Mean nearest-neighbour distance, effective electron mass, minimum direct gap and effective hole mass of crystals of three elements

This memo covers 9 crystals of three elements. Their mean nearest-neighbour distance, effective electron mass, minimum direct gap and effective hole mass come from PBE calculations run in VASP and are given in the table that follows.

| crystal | mean nearest-neighbour distance (Å) | electron mass (mₑ) | minimum direct gap (eV) | hole mass (mₑ) |
|---|---|---|---|---|
| TiSiO4 (Pmn2_1) | 1.836 | 1.19 | 1.6 | 1.75 |
| ZnIn2Te4 (I-4) | 2.742 | 0.09 | 0.8 | 0.20 |
| CdPbSe2 (Pmn2_1) | 2.767 | 1.15 | 1.3 | 0.53 |
| Na2HCl (P4/mbm) | 2.504 | 0.46 | 3.3 | 1.10 |
| Ag2HBr (P4/nmm) | 2.047 | 0.53 | 1.3 | 0.57 |
| Sr4Sb2O (I4/mmm) | 2.872 | 0.22 | 1.1 | 0.27 |
| Nb3Al3N8 (R-3m) | 1.985 | 0.41 | 1.1 | 0.61 |
| HfSnS4 (I-4) | 2.410 | 0.62 | 1.6 | 1.47 |
| TiSi5C6 (P31m) | 1.901 | 0.66 | 1.8 | 1.57 |

The largest minimum direct gap in the table belongs to Na2HCl, and the smallest minimum direct gap belongs to ZnIn2Te4. Sorting by effective hole mass and by minimum direct gap gives broadly similar orders, since crystals with a larger effective hole mass tend to have a larger minimum direct gap. A counterexample: TiSiO4 (effective hole mass 1.75 mₑ, minimum direct gap 1.6 eV) and Na2HCl (effective hole mass 1.10 mₑ, minimum direct gap 3.3 eV). The effective hole mass of TiSiO4 is larger, yet its minimum direct gap is smaller.